Each row gives maximum zone-centre phonon frequency without LO shift and effective hole mass for one of 8 crystals of space group Cm. The values come from PBEsol calculations in VASP 6.6.1.

```
crystal,"max. phonon at Γ, no LO shift (cm⁻¹)",hole mass (mₑ)
GaInB2N4,965,0.7
Al2GaInN4,710,0.6
LuGaO3,785,1.1
CsGeI2Br,160,0.1
BeCu2SiSeS3,558,0.5
Al2GaP2N,630,0.5
ScAl3N4,733,2.9
MgCd2HgSe4,280,0.2
```

A larger effective hole mass tends to go with a higher maximum zone-centre phonon frequency without LO shift. This is a tendency, not a strict rule. Compare ScAl3N4 with GaInB2N4. The effective hole mass is 2.9 mₑ for ScAl3N4 and 0.7 mₑ for GaInB2N4. The maximum zone-centre phonon frequency without LO shift is 733 cm⁻¹ for ScAl3N4 and 965 cm⁻¹ for GaInB2N4, so ScAl3N4 has the lower maximum zone-centre phonon frequency without LO shift despite its larger effective hole mass.